Calculated minimum optical phonon frequency and density of crystals of space group Pm-3m that contain carbon

The table below gathers 9 crystals of space group Pm-3m that contain carbon and gives their minimum optical phonon frequency and density, all calculated with PBEsol in VASP.

```
crystal  min. optical phonon at Γ (cm⁻¹)  density (g/cm³)
Hf3MoC4                           154.66             12.1
ScRh3C                            131.12              9.2
InFe3C                            156.75              8.8
GaFe3C                            154.89              8.0
AlFe3C                            173.10              6.7
La3ScC                             47.66              5.6
Y3AlC                             101.33              4.5
CaC6                             -821.78              3.1
Ca3CS                            -107.60              2.4
```

At one end of the range stands AlFe3C, whose minimum optical phonon frequency of 173.10 cm⁻¹ is the highest here. At the other end is CaC6, with -821.78 cm⁻¹. In most cases, the crystals with the higher density are also the ones with the higher minimum optical phonon frequency. Hf3MoC4 and AlFe3C go against the tendency: Hf3MoC4 has the higher density of the two (12.1 g/cm³ against 6.7 g/cm³), while its minimum optical phonon frequency is lower (154.66 cm⁻¹ against 173.10 cm⁻¹).

A negative number in this table of phonon frequencies does not describe a real vibration at all. It stands for an imaginary frequency, and it shows that the structure is not stable in this arrangement.